This table collects 12 crystals of space group Amm2 together with their formation energy, density, mean nearest-neighbour distance and minimum direct gap. The values come from calculations with r2SCAN, run in the unnamed plane-wave code.

```
crystal     formation energy (eV/atom)  density (g/cm³)  mean nearest-neighbour distance (Å)  minimum direct gap (eV)
Sr2ZrTiO6                      -3.4875             5.12                                 2.07                      3.6
NaLaZr2O6                      -3.4313             5.20                                 2.13                      4.2
CaTiO3                         -3.3919             3.89                                 1.97                      3.3
KScZr2O6                       -3.3052             4.27                                 2.09                      4.2
NaTaO3                         -2.8734             6.80                                 2.07                      3.7
ZrWO5                          -2.7774             5.90                                 1.91                      0.8
K2TiWO6                        -2.5962             5.38                                 1.98                      1.8
Ca2NbBiO6                      -2.5714             3.78                                 2.00                      3.6
Ga4SiSnO10                     -2.0992             5.57                                 1.86                      3.4
Mg2ZnCdO4                      -2.0772             4.49                                 1.98                      2.1
Al2In2As3P                     -0.5080             4.51                                 2.48                      1.4
AlGa2InAs4                     -0.4611             4.99                                 2.48                      0.8
```

For this set of crystals, there is no clear link between the density and the mean nearest-neighbour distance. Mg2ZnCdO4 and Al2In2As3P have nearly the same density (4.49 g/cm³ and 4.51 g/cm³), but clearly different values of the mean nearest-neighbour distance: 1.98 Å and 2.48 Å. The density runs from 3.78 g/cm³ for Ca2NbBiO6 up to 6.80 g/cm³ for NaTaO3.